### Computed degree of spin polarisation near the Fermi level, density of states near the Fermi level and maximum atomic spin moment for a set of crystals that contain platinum

Listed in the table are the degree of spin polarisation near the Fermi level, density of states near the Fermi level and maximum atomic spin moment of 9 crystals that contain platinum, computed with LDA using the FLEUR MaX-R8.1 code. Before these calculations, the structures had been relaxed with another method, PBEsol.

| crystal | structure | degree of spin polarisation (%) | DOS within 0.2 eV of the Fermi level (states/eV per atom) | max. spin moment of an atom (μB) |
|---|---|---|---|---|
| MnAgPtGe | F-43m | 1.20 | 0.4 | 3.6 |
| MnFeNi5Pt | P4/mmm | 24.99 | 0.8 | 3.1 |
| Fe2Ni5Pt | Cmmm | 60.44 | 0.9 | 2.8 |
| Fe3CoNiPt | P4mm | 69.41 | 1.1 | 2.7 |
| Fe3Ni4Pt | P4/mmm | 49.24 | 0.9 | 2.7 |
| Fe6NiPt | P4/mmm | 38.41 | 1.3 | 2.6 |
| Mn2Co3Pt | Cmmm | 7.50 | 1.5 | 2.5 |
| CoCu4Pt | R-3m | 60.85 | 1.2 | 1.4 |
| CePt | Cmcm | 42.65 | 3.1 | 0.3 |

The density of states near the Fermi level ranges from 0.4 states/eV per atom for MnAgPtGe up to 3.1 states/eV per atom for CePt. If you sort the table by density of states near the Fermi level, you will find that a higher density of states near the Fermi level generally means a smaller maximum atomic spin moment. One exception is worth pointing out: Fe6NiPt has a higher density of states near the Fermi level than CoCu4Pt (1.3 states/eV per atom against 1.2 states/eV per atom), but its maximum atomic spin moment is larger, 2.6 μB compared with 1.4 μB.

A word of caution: calculations like these say nothing about whether every crystal here can be made, and some of them are known only on paper.